The table that follows gives calculated values of density, formation energy, Young's modulus and elastic constant C11 for 11 crystals of space group P3m1 that contain iodine. All calculations were run in UPET with PET-OMAD-S.

| crystal | density (g/cm³) | formation energy (eV/atom) | Young's modulus (GPa) | C11 (GPa) |
|---|---|---|---|---|
| CsAu3IN | 7.541 | 0.098 | 16.01 | 42 |
| Al2Pt4P3I3 | 8.786 | −0.349 | 60.19 | 129 |
| Ag2ICl | 5.318 | −0.335 | 11.25 | 41 |
| AgAuI2 | 7.022 | −0.139 | 16.58 | 48 |
| Cu2AuI3 | 6.897 | −0.146 | 33.68 | 59 |
| Cd2PI | 5.135 | −0.245 | 31.74 | 71 |
| KAu3IN | 7.775 | 0.141 | 21.14 | 53 |
| Tl2Pt4P3I3 | 10.093 | −0.264 | 52.98 | 87 |
| RbAu3IN | 7.822 | 0.127 | 18.83 | 48 |
| AlTlPt4P3I3 | 9.686 | −0.295 | 66.77 | 115 |
| TlAu3IN | 9.823 | 0.421 | 18.22 | 53 |

Where the Young's modulus is higher, the elastic constant C11 is usually higher too. The tendency is not without exceptions. Thus Cu2AuI3 has a higher Young's modulus than Cd2PI (33.68 GPa against 31.74 GPa), yet its elastic constant C11 is lower: 59 GPa compared with 71 GPa.